The table below covers 7 crystals with the hcp structure and gives the lattice parameter a, density of states near the Fermi level and density of each. PW91 calculations in VASP supply every value.

```
crystal  a (Å)  DOS within 0.2 eV of the Fermi level (states/eV per atom)  density (g/cm³)
Be       2.265                                                      0.056              1.9
Hf       3.200                                                      0.809             13.2
Re       2.782                                                      0.816             20.5
Co       2.489                                                      0.904              9.1
Zr       3.224                                                      1.030              6.5
Ti       2.929                                                      1.105              4.6
Sc       3.313                                                      1.989              3.1
```

The density of states near the Fermi level and the lattice parameter a tend to rise together: a higher density of states near the Fermi level usually comes with a larger lattice parameter a. Co breaks the pattern relative to Hf. Its density of states near the Fermi level is higher (0.904 states/eV per atom against 0.809 states/eV per atom), while its lattice parameter a is smaller (2.489 Å against 3.200 Å). The density of states near the Fermi level ranges from 0.056 states/eV per atom for Be to 1.989 states/eV per atom for Sc. As a rule, PW91 slightly overestimates volumes, so the densities it gives are slightly too low.